The table below has 11 point defects in crystals that contain calcium in it. The columns are distance to the site's neighbours and change in volume per atom. None of it is measured. It all comes from PET-OMat-S runs in UPET.

```
crystal   crystal structure                      defect  mean distance to neighbours (Å)  change in volume (%)
Ca2AuN                 Cmcm                    12.5% Bi                           3.3618                 1.879
Ca2In8Ag             P4/mmm  Ge-doped, cell of 44 atoms                           3.3191                −0.653
CaIn2              P6_3/mmc                    4.17% Ag                           3.2119                −0.848
Ca2PI                  R-3m                    14.3% Se                           3.1756                −2.430
CaSe              rock salt  Te-doped, cell of 32 atoms                           3.0832                 1.438
CaF2               fluorite                    6.25% Ba                           2.6009                 2.854
CaCu2Si2             I4/mmm                      10% Ge                           2.4678                 0.826
Ca2WMoO8                I-4   Y-doped, cell of 24 atoms                           2.3922                −4.553
CaSiO3     cubic perovskite  Bi-doped, cell of 40 atoms                           2.1033                10.978
CaNi4O8                R-3m  Co-doped, cell of 26 atoms                           1.9009                −1.534
CaFeP2O7                P-1  As-doped, cell of 44 atoms                           1.7197                 1.667
```

In this set of crystals, the change in volume per atom and the distance to the site's neighbours don't show a clear connection. The distance to the site's neighbours runs from 1.7197 Å for As-doped CaFeP2O7 up to 3.3618 Å for Ca2AuN with 12.5% Bi. Average the distance to the site's neighbours over the 4 crystals that contain oxygen. You get 2.0290 Å. Over the rest, 3.0315 Å.